## Crystals of space group C2: formation energy and band gap

For 9 crystals of space group C2, VASP calculations at the PBEsol level give the formation energy and band gap shown below. The mean atomic mass is derived from the formula alone.

| crystal | formation energy (eV/atom) | band gap (eV) | mean atomic mass (u) |
|---|---|---|---|
| Al3As2PO12 | -2.26 | 4.058 | 25 |
| NaLi3V4O12 | -2.39 | 3.025 | 22 |
| ZnCd2S3 | -0.68 | 1.263 | 64 |
| Al2In2Se5S | -0.65 | 0.279 | 71 |
| LuBiSb | -0.56 | 0.000 | 169 |
| CdCu2SnSe2S2 | -0.38 | 0.000 | 73 |
| ZnCu2SnSe2S2 | -0.42 | 0.000 | 67 |
| KInP2Te7 | -0.05 | 0.000 | 101 |
| Re2N3F3 | -0.84 | 0.000 | 59 |

By and large, the crystals with the higher mean atomic mass are also those with the higher formation energy. LuBiSb and CdCu2SnSe2S2 break the pattern. The mean atomic mass of LuBiSb is higher (169 u against 73 u), but its formation energy is lower (-0.56 eV/atom against -0.38 eV/atom).